### Computed minimum direct gaps, crystals of space group I-4m2

The table lists the minimum direct gaps of 12 crystals of space group I-4m2, calculated with TASK in GPAW 26.7.0. The geometries used here come from an earlier relaxation with r2SCAN. Mean atomic mass is derived from the formula, not from the calculations.

| crystal | mean atomic mass (u) | minimum direct gap (eV) |
|---|---|---|
| Ga2InSb3 | 103.3 | 0.500 |
| Sc2GeTe2Se2 | 82.2 | 1.280 |
| Al2InSb3 | 89.0 | 1.802 |
| Al2InAs3 | 65.6 | 2.317 |
| Al2InP3 | 43.6 | 2.643 |
| LaNbSi2O8 | 34.7 | 3.066 |
| Ti2SiGeO8 | 27.0 | 3.434 |
| YNbSi2O8 | 30.5 | 3.572 |
| ScNbSi2O8 | 26.8 | 3.904 |
| NbAlSi2O8 | 25.3 | 4.356 |
| LuScAs2O8 | 41.5 | 5.613 |
| Hf2SiGeO8 | 48.8 | 6.814 |

Sorting by minimum direct gap shows a tendency: a larger minimum direct gap is usually paired with a lower mean atomic mass. Hf2SiGeO8 departs from the tendency relative to Ti2SiGeO8: a larger minimum direct gap (6.814 eV against 3.434 eV) with a higher mean atomic mass (48.8 u against 27.0 u). Of all entries, Hf2SiGeO8 has the largest minimum direct gap (6.814 eV). The smallest belongs to Ga2InSb3 (0.500 eV).